# Point defects in crystals that contain nitrogen, calculated defect formation energy and outward shift of the neighbours

Below are defect formation energy and outward shift of the neighbours of 14 point defects in crystals that contain nitrogen. We calculated them with SevenNet 0.13.0 at the SevenNet-0+D3(BJ) level.

\begin{tabular}{lrrrr}
\hline
crystal & crystal structure & defect & defect formation energy (eV) & mean outward shift of neighbours (Å) \\
\hline
SiGe3N4O2 & P1 & Ge vacancy (site 1 of 3), cell of 29 atoms & 9.75 & -0.017 \\
LiNO3 & R-3c & N-on-Li antisite, cell of 40 atoms & 9.49 & 0.056 \\
Sc2AlGaN4 & I-4 & Ga vacancy, cell of 31 atoms & 7.17 & 0.254 \\
Si3Ge3N8 & Imm2 & Ge vacancy (4-fold site), cell of 27 atoms & 7.11 & 0.253 \\
Al2GaBN4 & Aem2 & Ga vacancy, cell of 31 atoms & 6.91 & 0.205 \\
GaIn2N3 & P3m1 & Ga vacancy (site 2 of 2), cell of 35 atoms & 6.73 & 0.438 \\
ScAl5N6 & R3 & N vacancy (site 1 of 4), cell of 23 atoms & 6.10 & 0.015 \\
AlGaPN & P3m1 & N vacancy (next to 4 Al), −1\% biaxial strain in the (0001) plane, cell of 31 atoms & 4.54 & 0.063 \\
Zn2NCl & P3m1 & Zn vacancy (3-fold site), +2\% biaxial strain in the (0001) plane, cell of 35 atoms & 4.22 & 0.421 \\
Al2Ga3InN6 & P3m1 & N vacancy (site 4 of 6), cell of 35 atoms & 3.99 & -0.025 \\
Si5GeN8 & I-4 & N vacancy (next to 1 Ge and 2 Si), cell of 27 atoms & 3.91 & -0.123 \\
Hf2BrN2Cl & R3m & Br vacancy, cell of 23 atoms & 3.02 & 0.002 \\
Nb2VN3 & Pmn2\_1 & N vacancy (next to 4 Nb and 2 V), cell of 23 atoms & 2.92 & 0.021 \\
Al2GaIn2N5 & R3m & In-on-Al antisite (site 1 of 2), cell of 30 atoms & 2.65 & 0.212 \\
\hline
\end{tabular}

Knowing the outward shift of the neighbours tells little about the defect formation energy here.

We treat the defects as neutral. Defect energies refer to exchange of atoms with the pure elements.